### Calculated values of bulk modulus and elastic constant C44 for crystals of space group I-4m2

For 13 crystals of space group I-4m2, the bulk modulus and elastic constant C44 were calculated with r2SCAN using the unnamed plane-wave code. The results are tabulated below.

\begin{tabular}{lrr}
\hline
crystal & bulk modulus (GPa) & C44 (GPa) \\
\hline
ZrHf2TiN4 & 274 & 138.65 \\
VWC & 237 & 115.36 \\
CaCoNiSi2 & 116 & 90.56 \\
Y2ScInN4 & 179 & 105.30 \\
AlGa2Sb3 & 54 & 42.52 \\
Zn5Se2S3 & 73 & 45.83 \\
ZrHfSe4 & 47 & 21.77 \\
In3Sb2P & 49 & 29.47 \\
TiSi2C3 & 203 & 83.08 \\
ZrHfS4 & 59 & 26.00 \\
HfPtRuSi2 & 214 & 77.39 \\
In5As2P3 & 64 & 42.47 \\
HfTaNb2C4 & 302 & 191.69 \\
\hline
\end{tabular}

Where the bulk modulus was higher, the elastic constant C44 was usually higher too. HfPtRuSi2 and CaCoNiSi2 went against this tendency. HfPtRuSi2 had the higher bulk modulus (214 GPa against 116 GPa), yet its elastic constant C44 (77.39 GPa) was lower than that of CaCoNiSi2 (90.56 GPa). Averaged over the 3 crystals that contain carbon, the bulk modulus was 247 GPa, against 113 GPa for the rest.